### Elastic constant C11 and Young's modulus of crystals of two elements

The values in this table are calculated elastic constant C11 and Young's modulus for 12 crystals of two elements, obtained with CHGNet 0.3.0 as implemented in the chgnet package.

```
crystal               C11 (GPa)  Young's modulus (GPa)
SnSe (rock salt)           53.2                      8
Rb2Te (antifluorite)       15.2                      8
TaN (rock salt)           339.9                     30
MgAg3 (Cu3Au type)         67.4                     38
GeO2 (P4_12_12)            49.3                     46
LaPd3 (Cu3Au type)        122.3                     47
HfCo (CsCl type)          164.2                     49
HfCd2 (cubic Laves)       170.5                     82
FeNi3 (Cu3Au type)        147.7                    108
ThN (rock salt)           285.7                    154
NbN (I4_1md)              666.8                    222
TiC (rock salt)           443.3                    274
```

Where the elastic constant C11 is higher, the Young's modulus is mostly higher too. The tendency does not hold for TaN and FeNi3. Although the elastic constant C11 of TaN, 339.9 GPa, is higher than that of FeNi3, 147.7 GPa, its Young's modulus of 30 GPa is lower than the 108 GPa of FeNi3. Of the crystals, 3 contain nitrogen. Their mean elastic constant C11 is 430.8 GPa, compared with 137.0 GPa for the remainder.